**Crystals that contain carbon compared by density and mean nearest-neighbour distance**

This table covers 9 crystals that contain carbon. Its columns give the density and mean nearest-neighbour distance, computed with SevenNet-l3i5+D3(BJ) using SevenNet 0.13.0. The mean atomic mass is given by the composition. The calculations do not produce it.

| crystal | structure | density (g/cm³) | mean nearest-neighbour distance (Å) | mean atomic mass (u) |
|---|---|---|---|---|
| Ag2C2SN2O | Pm | 3.875 | 1.486 | 39.48 |
| ZnCdC2O6 | R32 | 4.646 | 1.480 | 29.78 |
| Al4C3 | R-3m | 2.999 | 1.960 | 20.57 |
| Al2CO | Ima2 | 3.001 | 1.913 | 20.49 |
| NaLiCO3 | P6_3/mmc | 2.090 | 1.670 | 14.99 |
| CO2 | P4_2/mnm | 1.699 | 1.174 | 14.67 |
| Li2C2SN2O | Pm | 1.605 | 1.454 | 14.25 |
| Li2CO3 | C2/c | 2.099 | 1.496 | 12.31 |
| CuH12C4N20F2 | P4nc | 2.066 | 1.212 | 11.33 |

In the table, ZnCdC2O6 has the highest density. That value is 4.646 g/cm³. At the other end sits Li2C2SN2O, with 1.605 g/cm³. Put the mean atomic mass next to the density. Where the mean atomic mass is higher, the density is mostly higher as well.

Compare CO2 with Li2CO3. The mean atomic mass is 14.67 u for CO2 and 12.31 u for Li2CO3. The density is 1.699 g/cm³ for CO2 and 2.099 g/cm³ for Li2CO3. So here the trend breaks, since the density of CO2 is lower. CO2 is the less dense of the two. This is despite its heavier atoms. The whole reason is volume: 14.340 Å³ per atom for CO2, 9.740 Å³ for Li2CO3. Density is mean atomic mass over volume per atom.